# Crystals of space group P6_3mc: maximum atomic spin moment, volume per atom and formation energy

Calculated with PBE+U in VASP, the maximum atomic spin moment, volume per atom and formation energy of 13 crystals of space group P6_3mc are collected in the table below. From the formula alone follows the mean atomic mass, which is therefore not a calculated quantity.

| crystal | mean atomic mass (u) | max. spin moment of an atom (μB) | volume per atom (Å³) | formation energy (eV/atom) |
|---|---|---|---|---|
| Mg2Cr3O8 | 26 | 2.23 | 10.82 | -2.38 |
| CsKCrF6 | 38 | 2.00 | 18.57 | -2.98 |
| Rb6FeO4 | 58 | 4.14 | 26.02 | -1.28 |
| Mn4InO8 | 36 | 4.53 | 11.74 | -1.91 |
| Li2Ti3VO8 | 24 | 2.50 | 10.70 | -3.09 |
| ScMn3ZnO8 | 31 | 3.49 | 11.13 | -2.26 |
| CsCrSe2O6 | 44 | 2.94 | 18.49 | -1.73 |
| K6NiO4 | 32 | 1.77 | 19.26 | -1.27 |
| Rb6NiO4 | 58 | 1.78 | 22.47 | -1.16 |
| Ba3Cr2TeO9 | 53 | 2.87 | 14.00 | -2.58 |
| Mn3HgOF6 | 45 | 4.67 | 12.92 | -2.41 |
| Na6FeO4 | 23 | 4.08 | 14.79 | -1.44 |
| K6FeO4 | 32 | 4.13 | 21.49 | -1.35 |

Of all entries, Mn3HgOF6 shows the largest maximum atomic spin moment and K6NiO4 the smallest, with 4.67 μB and 1.77 μB respectively. For these crystals, knowing the volume per atom says little about the maximum atomic spin moment. Of the entries, 3 contain manganese, and their mean maximum atomic spin moment is 4.23 μB, compared with 2.84 μB for the remaining crystals.